Below are maximum shift of a host atom and maximum gap near the Fermi level for 16 point defects in crystals that contain arsenic. Every value is a calculated result. The calculations used PBE and were run in GPAW.

| crystal | crystal structure | defect | max. shift of a host atom (Å) | max. gap near the Fermi level (eV) |
|---|---|---|---|---|
| MgCdGe2As4 | I-4 | Cd vacancy, cell of 31 atoms | 0.330 | 0.3 |
| GaAlAs2 | C222 | Cu interstitial, cell of 25 atoms | 0.112 | 0.4 |
| Al3As2P | Imm2 | As vacancy, cell of 29 atoms | 0.500 | 0.8 |
| BAs | I-4m2 | B-on-As antisite, −0.8% biaxial strain in the (001) plane, cell of 32 atoms | 0.252 | 1.1 |
| AlGa4As5 | Cm | As vacancy (site 3 of 5), cell of 29 atoms | 0.478 | 0.6 |
| AlAs | zinc blende | Cu interstitial, cell of 55 atoms | 0.081 | 1.1 |
| AsPTe3 | – | P vacancy, sheet, cell of 29 atoms | 0.473 | 0.4 |
| Al2AsP | P3m1 | P-on-As antisite, cell of 36 atoms | 0.068 | 1.7 |
| Be2SiGeAs4 | I-4 | Ge-on-Be antisite (site 2 of 2), cell of 32 atoms | 0.232 | 0.5 |
| AlGa2As2P | Pm | Ga interstitial, cell of 25 atoms | 0.173 | 0.3 |
| LiBeAs | P4/nmm | H interstitial, cell of 49 atoms | 0.269 | 1.0 |
| Al3Ga3SbAs5 | Cm | H interstitial, cell of 25 atoms | 0.458 | 0.5 |
| GaAs | I-4m2 | As vacancy, +1% biaxial strain in the (001) plane, cell of 31 atoms | 0.519 | 0.6 |
| Na2LiGaAs2 | Cmce | Li-on-Na antisite (site 2 of 2), cell of 24 atoms | 0.062 | 0.7 |
| Ga3InAs4 | P-43m | As vacancy, cell of 31 atoms | 0.917 | 0.5 |
| AlGa2As3 | P3m1 | Al vacancy, cell of 23 atoms | 0.249 | 0.4 |

Knowing the maximum gap near the Fermi level of a crystal in this table says little about its maximum shift of a host atom. The maximum shift of a host atom is largest for the As vacancy in Ga3InAs4 (0.917 Å) and smallest for the Li-on-Na antisite in Na2LiGaAs2 (0.062 Å).